# Overview of phosphorus-doped crystals with calculated distance to the site's neighbours and maximum gap near the Fermi level

The values in this table come from PBEsol calculations in GPAW 26.7.0 and cover the distance to the site's neighbours and maximum gap near the Fermi level of 16 phosphorus-doped crystals.

| crystal | crystal structure | defect | mean distance to neighbours (Å) | max. gap near the Fermi level (eV) |
|---|---|---|---|---|
| Sr4Se3S | R-3m | P-doped, cell of 32 atoms | 3.060 | 1.551 |
| La2O3 | P-3m1 | P-doped, +1.5% biaxial strain in the (0001) plane, cell of 30 atoms | 2.910 | 2.258 |
| TiSn3Se2S6 | Cm | P-doped, cell of 24 atoms | 2.522 | 0.284 |
| MgCdTe2 | R3m | P-doped, +0.75% biaxial strain in the (0001) plane, cell of 28 atoms | 2.509 | 1.107 |
| WTe2 | – | P-doped, sheet, cell of 36 atoms | 2.407 | 1.136 |
| MnSe | R-3m | P-doped, cell of 28 atoms | 2.382 | 0.268 |
| MoS2 | – | P-doped, sheet, cell of 36 atoms | 2.379 | 1.523 |
| Si3Ge | R3m | P-doped, +1.5% biaxial strain in the (0001) plane, cell of 28 atoms | 2.351 | 0.364 |
| Si | diamond | P-doped, cell of 32 atoms | 2.334 | 0.455 |
| Al4C3 | R-3m | P-doped, +1.5% biaxial strain in the (0001) plane, cell of 28 atoms | 2.277 | 1.052 |
| Na2Ge2Se5 | Cmcm | P-doped, cell of 36 atoms | 2.251 | 0.780 |
| SiC | P6_3mc | P-doped, cell of 32 atoms | 2.170 | 0.955 |
| AlB2Sb2As | P3m1 | P-doped, cell of 24 atoms | 1.978 | 0.559 |
| Al2BAs3 | P3m1 | P-doped, cell of 24 atoms | 1.971 | 0.490 |
| C | – | P-doped, sheet, cell of 32 atoms | 1.756 | 0.415 |
| KHS | Pmc2_1 | P-doped, cell of 24 atoms | 1.449 | 1.633 |

Across these crystals, knowing the distance to the site's neighbours tells little about the maximum gap near the Fermi level. For the 4 crystals that contain selenium, the mean distance to the site's neighbours comes to 2.554 Å. The remaining crystals average 2.208 Å.